The table lists elastic constant C11, formation energy, longitudinal speed of sound and elastic constant C13 for 11 crystals that contain selenium. All values were calculated with r2SCAN in VASP.

```
crystal             C11 (GPa)  formation energy (eV/atom)  longitudinal speed of sound (km/s)  C13 (GPa)
Al4SeCN2 (I-42m)          244                       -0.92                                8.81        113
HfSe (NiAs type)          212                       -1.21                                4.76         90
TaSe4 (P4/mcc)            127                       -0.55                                3.89         13
AlCuSe2 (I-42d)            97                       -0.76                                4.89         60
Sn3SeS2 (P-3m1)            97                       -0.41                                4.26         43
Pb3TeSeS (P3m1)            86                       -0.61                                3.33         38
In2AgAsSe2 (I-4m2)         85                       -0.48                                3.70         45
Cd3Se2S (I-4m2)            82                       -0.76                                3.79         49
CdSe (wurtzite)            73                       -0.75                                3.61         38
Cd4Te3Se (P-4m2)           67                       -0.60                                3.32         37
Hg4Te3Se (P-4m2)           65                       -0.20                                2.78         37
```

- A higher longitudinal speed of sound mostly goes with a higher elastic constant C11 here.
- Against this trend, the elastic constant C11 of Cd3Se2S (82 GPa) is lower than that of Pb3TeSeS (86 GPa), even though the longitudinal speed of sound of Cd3Se2S (3.79 km/s) is higher than that of Pb3TeSeS (3.33 km/s).
- The highest longitudinal speed of sound is found for Al4SeCN2 (8.81 km/s), the lowest for Hg4Te3Se (2.78 km/s).